Calculated density, mean nearest-neighbour distance and formation energy for crystals that contain lead

Each row gives density, mean nearest-neighbour distance and formation energy for one of 10 crystals that contain lead. The numbers were calculated with r2SCAN, using the unnamed code.

```
crystal      structure  density (g/cm³)  mean nearest-neighbour distance (Å)  formation energy (eV/atom)
HfPbO3          P4/mbm            10.34                               2.1974                     −2.7446
TaPb2BiO6         I4/m             9.98                               2.1498                     −1.8531
LiRePb2O6        Fm-3m             9.41                               2.0815                     −1.6452
SnPbO3            P4mm             9.05                               2.1389                     −1.5716
Pb3O4         P4_2/mbc             8.67                               2.1902                     −1.1722
In9Pb               C2             7.64                               3.1748                     −0.0015
Ti2SnPbO6       P4/mmm             7.11                               2.1219                     −2.4348
BaCu4Pb3Te8       I4mm             7.06                               2.7552                     −0.4123
SiGe3Pb2          P3m1             6.66                               2.5789                      0.2138
Nb6PbO16          Amm2             5.67                               1.9635                     −2.7623
```

The mean nearest-neighbour distance ranges from 1.9635 Å for Nb6PbO16 to 3.1748 Å for In9Pb. A larger mean nearest-neighbour distance mostly goes with a higher formation energy here.

Compare HfPbO3 (mean nearest-neighbour distance 2.1974 Å, formation energy −2.7446 eV/atom) with LiRePb2O6 (mean nearest-neighbour distance 2.0815 Å, formation energy −1.6452 eV/atom). Here the crystal with the larger mean nearest-neighbour distance has the lower formation energy. HfPbO3 and Pb3O4 have nearly the same mean nearest-neighbour distance, 2.1974 Å and 2.1902 Å. Their formation energy differs clearly: −2.7446 eV/atom against −1.1722 eV/atom.